We ran PBEsol calculations in the unnamed plane-wave code on 11 crystals that contain calcium, and what you see in the table are the resulting maximum zone-centre phonon frequency without LO shift, band gap, formation energy and volume per atom.

| crystal | max. phonon at Γ, no LO shift (cm⁻¹) | band gap (eV) | formation energy (eV/atom) | volume per atom (Å³) |
|---|---|---|---|---|
| CaSnF6 (Fm-3m) | 609.76 | 5.648 | −3.0778 | 18.7 |
| CaZr2PbO6 (I-42m) | 790.88 | 3.285 | −2.9197 | 13.4 |
| Ca2LaNbO6 (Fm-3m) | 855.38 | 2.975 | −2.7777 | 15.4 |
| CaV2O6 (C2/m) | 993.28 | 2.835 | −2.6565 | 14.7 |
| Ca3CdO4 (P4/mmm) | 478.82 | 1.829 | −2.5629 | 13.4 |
| Ca2TaBiO6 (Pmm2) | 800.86 | 1.573 | −2.4313 | 16.3 |
| Ca2GaAgTe4 (I-42m) | 210.03 | 1.196 | −0.7252 | 36.0 |
| CaGeSnPb5O2 (Amm2) | 401.45 | 0.000 | −0.5412 | 24.0 |
| Ca2AsH (P4/mmm) | 864.04 | 0.000 | −0.9227 | 21.2 |
| CaCuP (P6_3/mmc) | 310.69 | 0.000 | −0.9037 | 17.8 |
| CaCu2Sn2 (P4/nmm) | 219.83 | 0.000 | −0.3226 | 20.5 |

- A crystal with a higher formation energy here usually also has a larger volume per atom, though it isn't a strict rule.
- If you compare Ca3CdO4 with CaSnF6, it goes against the trend. Ca3CdO4 has the higher formation energy (−2.5629 eV/atom against −3.0778 eV/atom), and still its volume per atom (13.4 Å³) is smaller than that of CaSnF6 (18.7 Å³).
- Averaged over the 6 crystals that contain oxygen, the volume per atom is 16.2 Å³, while the others come to 22.8 Å³.